## Table of band gap and ionisation energy for films with (11-20) faces

Using VASP with LAK, I obtained the band gap and ionisation energy of 8 films with (11-20) faces, listed in the table below. Prior to these calculations, the crystal structures were relaxed with PBEsol.

| crystal | crystal structure | film | band gap (eV) | ionisation energy (eV) |
|---|---|---|---|---|
| Al2Ga3Sb5(11-20) | R3m | 8.7 Å | 0.92 | 4.80 |
| GaAlSb2(11-20) | R3m | 8.7 Å | 0.95 | 4.85 |
| HgCdTe2(11-20) | R3m | 9.2 Å | 1.28 | 5.20 |
| AlGaInAs3(11-20) | P3m1 | 8.2 Å | 1.54 | 5.37 |
| MgTe(11-20) | – | 9 Å, Te at the surface | 3.46 | 6.21 |
| InAlN2(11-20) | R3m | 6.6 Å | 1.41 | 5.48 |
| Mg2AsCl(11-20) | R3m | 8.7 Å | 1.38 | 5.51 |
| Al4C3(11-20) | R-3m | 8.3 Å | 1.27 | 4.89 |

Of the crystals in the table, MgTe(11-20) has the highest ionisation energy (6.21 eV) and Al2Ga3Sb5(11-20) the lowest (4.80 eV). Looking at the band gaps and ionisation energies together, a larger band gap is mostly accompanied by a higher ionisation energy. The tendency does not hold for AlGaInAs3(11-20) and Mg2AsCl(11-20). The band gap of AlGaInAs3(11-20) is larger (1.54 eV, against 1.38 eV for Mg2AsCl(11-20)). Its ionisation energy is lower (5.37 eV, against 5.51 eV). The mean ionisation energy is 5.08 eV among the 5 crystals that contain aluminium and 5.64 eV among the others.